### Calculated density, formation energy and volume per atom of crystals of space group I-4m2

Below are density, formation energy and volume per atom for 9 crystals of space group I-4m2. These are calculated values, obtained with PBEsol in VASP.

```
crystal     density (g/cm³)  formation energy (eV/atom)  volume per atom (Å³)
Ga2InB2As5              5.5                      0.0450                  19.7
Ga2InSb2N               6.1                      0.1944                  23.3
Hf4CN                  13.1                     −1.0372                  15.7
Al2Ga2InP5              3.6                     −0.4154                  21.2
Hf2SiPbO8               8.2                     −2.6281                  12.2
InSi                    5.8                      0.3598                  20.6
ZrNbSi2O8               4.7                     −2.9336                  10.7
CdHgSeS                 6.6                     −0.3802                  26.9
Sc2GeS4                 3.5                     −1.4046                  19.9
```

Where the formation energy is higher, the volume per atom is mostly larger too. The tendency does not hold for InSi and CdHgSeS. Here InSi has the higher formation energy, 0.3598 eV/atom against −0.3802 eV/atom, but a smaller volume per atom, 20.6 Å³ against 26.9 Å³. Another case is Ga2InB2As5 compared with Al2Ga2InP5. Ga2InB2As5 has the higher formation energy of the two, 0.0450 eV/atom, while Al2Ga2InP5 has −0.4154 eV/atom. However, the volume per atom of Ga2InB2As5 is 19.7 Å³, which is smaller than the value for Al2Ga2InP5, 21.2 Å³.